# Point defects in crystals that contain titanium and their distance to the site's neighbours and change in volume per atom

The table lists the distance to the site's neighbours and change in volume per atom of 8 point defects in crystals that contain titanium, calculated with PBEsol in the unnamed plane-wave code.

| crystal | crystal structure | defect | mean distance to neighbours (Å) | change in volume (%) |
|---|---|---|---|---|
| PbTiO3 | P4mm | As-doped, cell of 30 atoms | 2.40 | 9.3 |
| TiO2 | rutile | 3.12% Br | 2.43 | 3.7 |
| TiAlRu2 | P4/mmm | 12.5% Ag | 2.70 | 1.7 |
| La2Ti2O7 | Fd-3m | Sn-doped, cell of 44 atoms | 2.07 | 1.2 |
| Ti2Pt2SiGe | P-4m2 | 12.5% Ta, −0.75% biaxial strain in the (001) plane | 2.53 | 0.6 |
| Ti2AlC | P6_3/mmc | 5.56% Sn | 3.00 | 0.4 |
| TiAl3 | Cu3Au type | Ge-doped, cell of 32 atoms | 2.79 | 0.0 |
| Ti2Cu | I4/mmm | 11.1% Ni | 2.73 | -0.5 |

Crystals with a larger change in volume per atom tend to have a smaller distance to the site's neighbours. A departure from this pattern appears for TiO2 with 3.12% Br and Sn-doped La2Ti2O7. The change in volume per atom is larger for TiO2 with 3.12% Br (3.7 %) than for Sn-doped La2Ti2O7 (1.2 %), yet the distance to the site's neighbours is larger for TiO2 with 3.12% Br (2.43 Å) than for Sn-doped La2Ti2O7 (2.07 Å). The change in volume per atom is largest for As-doped PbTiO3 and smallest for Ti2Cu with 11.1% Ni.